Calculations with r2SCAN, carried out in VASP, yielded the ionisation energy, band gap and net spin moment per atom of the 7 single layers shown in the table. Relaxation of the crystal structures had been carried out with rev-vdW-DF2 before these calculations.

| crystal | ionisation energy (eV) | band gap (eV) | net moment per atom (μB) |
|---|---|---|---|
| CrBr3 | 6.96 | 2.17 | 0.750 |
| CrSiTe3 | 5.15 | 0.84 | 0.600 |
| MnPtS4 | 6.33 | 0.95 | 0.500 |
| VCl3 | 6.53 | 0.55 | 0.500 |
| CrPS4 | 6.11 | 1.29 | 0.500 |
| Ag2ReCl6 | 6.71 | 1.44 | 0.333 |
| CrAgP2Se6 | 5.68 | 1.11 | 0.300 |

With 0.750 μB, the net spin moment per atom of CrBr3 is the largest in the table. That of CrAgP2Se6, 0.300 μB, is the smallest. The net spin moment per atom and the ionisation energy vary largely independently of each other in the table.